# Results for films with (001) faces: work function, net spin moment per atom and surface energy

For 9 films with (001) faces, the work function, net spin moment per atom and surface energy were calculated with PBE using VASP. The results are tabulated below.

| crystal | crystal structure | film | work function (eV) | net moment per atom (μB) | surface energy (J/m²) |
|---|---|---|---|---|---|
| EuS(001) | rock salt | 8.8 Å | 2.41 | 3.496 | 0.47 |
| Sr2FeO4(001) | I4/mmm | 12.4 Å | 2.48 | 0.476 | 0.50 |
| Fe2N(001) | Pbcn | 7.1 Å | 3.75 | 1.169 | 1.58 |
| Nb2MnSi6(001) | C222 | 6.5 Å | 3.82 | 0.000 | 1.95 |
| Fe(001) | bcc | 21.3 Å | 3.88 | 2.364 | 2.58 |
| Co(001) | Fd-3m | 4.3 Å | 4.24 | 1.800 | 2.41 |
| Fe2Co(001) | Fmmm | 6.0 Å | 4.73 | 2.415 | 2.49 |
| Ni(001) | fcc | 21.1 Å | 4.90 | 0.628 | 2.22 |
| Co2Ir(001) | C2/c | 6.3 Å | 5.13 | 1.264 | 2.16 |

At the top of the range for surface energy stood Fe(001) with 2.58 J/m², and at the bottom stood EuS(001) with 0.47 J/m². In most cases, a crystal with a higher surface energy also showed a larger work function. One case ran the other way: Fe(001), with the higher surface energy (2.58 J/m² against 2.16 J/m² for Co2Ir(001)), had a work function of 3.88 eV, smaller than the 5.13 eV of Co2Ir(001). For the 3 crystals that contain cobalt, the mean surface energy came to 2.35 J/m². For the remaining crystals it came to 1.55 J/m².